Here we give the density of states near the Fermi level and work function for 6 films with (10-10) faces. These are calculated values, obtained with r2SCAN in VASP 6.6.1. All calculations start from structures previously relaxed with PBEsol.

| crystal | crystal structure | film | DOS within 0.2 eV of the Fermi level (states/eV per atom) | work function (eV) |
|---|---|---|---|---|
| TaNb3N4(10-10) | – | 10 Å, Ta at the surface | 0.42 | 4.176 |
| TiSi(10-10) | NiAs type | 11.8 Å | 0.44 | 4.332 |
| MgPdO2(10-10) | R-3m | 4.4 Å | 0.65 | 5.005 |
| WMo2(10-10) | CdI2 type | 7.7 Å | 0.78 | 4.192 |
| Tc(10-10) | hcp | 4.7 Å | 1.09 | 4.505 |
| Hf(10-10) | hcp | 8.2 Å | 1.27 | 3.846 |

The largest work function in the table, 5.005 eV, is found for MgPdO2(10-10). At the other end, Hf(10-10) has the smallest work function, 3.846 eV. The work function and the density of states near the Fermi level appear to vary independently here. With almost equal work function, 4.176 eV for TaNb3N4(10-10) and 4.192 eV for WMo2(10-10), the two crystals still differ clearly in density of states near the Fermi level: 0.42 states/eV per atom and 0.78 states/eV per atom.